Calculations with PET-OMAD-S, carried out in UPET, provide the longitudinal speed of sound and Poisson's ratio of the 13 crystals that contain sulfur listed below. The mean atomic mass listed in the table is obtained from the formula and not from the calculations.

<table>
<tr><th>crystal</th><th>structure</th><th>longitudinal speed of sound (km/s)</th><th>Poisson's ratio</th><th>mean atomic mass (u)</th></tr>
<tr><td>BaCa3S4</td><td>Pm-3m</td><td>5.63</td><td>0.243</td><td>48.2</td></tr>
<tr><td>Mg2ZnGe3S6</td><td>P2/m</td><td>5.78</td><td>0.259</td><td>43.7</td></tr>
<tr><td>Na3Lu2YS6</td><td>C2/m</td><td>4.11</td><td>0.260</td><td>58.3</td></tr>
<tr><td>InTlS2</td><td>I4/mcm</td><td>2.77</td><td>0.305</td><td>95.8</td></tr>
<tr><td>Mg2SnPbS4</td><td>Cmmm</td><td>4.57</td><td>0.306</td><td>62.8</td></tr>
<tr><td>Zn2CdTeS2</td><td>P3m1</td><td>4.21</td><td>0.331</td><td>72.5</td></tr>
<tr><td>MgZnSeS</td><td>P3m1</td><td>4.82</td><td>0.334</td><td>50.2</td></tr>
<tr><td>ZnCu2PbS4</td><td>Pmn2_1</td><td>4.24</td><td>0.353</td><td>66.0</td></tr>
<tr><td>In4SeS5</td><td>C2</td><td>4.53</td><td>0.358</td><td>69.9</td></tr>
<tr><td>Mg6TeSe3S2</td><td>C2</td><td>4.61</td><td>0.360</td><td>47.9</td></tr>
<tr><td>Mg3CdTeS3</td><td>P3m1</td><td>4.57</td><td>0.363</td><td>51.1</td></tr>
<tr><td>MgWS4</td><td>P2/c</td><td>4.41</td><td>0.366</td><td>56.1</td></tr>
<tr><td>Hg2SeS</td><td>Cm</td><td>2.98</td><td>0.386</td><td>128.1</td></tr>
</table>

The data indicate that longitudinal speed of sound and mean atomic mass tend to move in opposite directions. A higher longitudinal speed of sound is mostly accompanied by a lower mean atomic mass. One exception is In4SeS5, compared with Na3Lu2YS6. Although the longitudinal speed of sound of In4SeS5 is higher (4.53 km/s against 4.11 km/s), its mean atomic mass (69.9 u) is higher than that of Na3Lu2YS6 (58.3 u). Of the crystals in the table, Mg2ZnGe3S6 has the highest longitudinal speed of sound, at 5.78 km/s, and InTlS2 has the lowest, at 2.77 km/s.